# Calculated refractive index and mean nearest-neighbour distance of crystals that contain barium

All the values in the table below come from calculations, not measurements: LDA in VASP 6.6.1 was used to work out the refractive index and mean nearest-neighbour distance of 9 crystals that contain barium.

```
crystal           long-wavelength refractive index  mean nearest-neighbour distance (Å)
BaTi2PbO6 (I4mm)                              2.66                               2.0426
BaTiO3 (P4mm)                                 2.54                               2.0895
Ba2HfTiO6 (P4mm)                              2.31                               2.1181
BaHf2PbO6 (I4mm)                              2.33                               2.1618
BaCuSF (P4/nmm)                               2.42                               2.4621
BaLiTeF (P4/nmm)                              2.22                               2.6690
BaAgTeF (P4/nmm)                              2.61                               2.7145
BaHI (P4/nmm)                                 2.24                               2.9007
BaCl2 (Pnma)                                  1.88                               3.0445
```

As a rule, crystals with a larger mean nearest-neighbour distance have a lower refractive index, though there are exceptions. Compared with Ba2HfTiO6, BaAgTeF has the larger mean nearest-neighbour distance (2.7145 Å against 2.1181 Å), yet its refractive index of 2.61 is higher than the 2.31 of Ba2HfTiO6. Of the crystals in the table, BaCl2 has the largest mean nearest-neighbour distance, at 3.0445 Å, and BaTi2PbO6 has the smallest, at 2.0426 Å.